Crystals that contain hafnium: mean nearest-neighbour distance and density

Using CP2K 2026.2 at the optB88-vdW level, we obtained the mean nearest-neighbour distance and density of 9 crystals that contain hafnium, as listed below. Only the mean atomic mass is derived from the formula, not from the calculations.

```
crystal    structure  mean nearest-neighbour distance (Å)  density (g/cm³)  mean atomic mass (u)
HfWSe4            Cm                               2.6033            8.078                 113.0
Hf5Se8S2       P-3m1                               2.6519            7.036                 105.9
Hf3ReS8        P-6m2                               2.5264            6.412                  81.5
HfS2        fluorite                               2.6963            6.675                  80.9
ZrHf2C3       I4/mmm                               2.3178           10.513                  80.7
ZrHfCN          P3m1                               2.2954            9.978                  73.9
Zr2HfN3        P-3m1                               2.2699            9.267                  67.2
HfTi2N3        P-3m1                               2.1640            8.503                  52.7
ZrHfTi6N8       P2/m                               2.1530            6.802                  41.8
```

With few exceptions, the mean nearest-neighbour distance is larger where the mean atomic mass is higher. Exceptions do occur. HfWSe4 has a higher mean atomic mass than HfS2 (113.0 u against 80.9 u), yet its mean nearest-neighbour distance is smaller (2.6033 Å against 2.6963 Å). Of all entries, HfS2 has the largest mean nearest-neighbour distance (2.6963 Å) and ZrHfTi6N8 the smallest (2.1530 Å).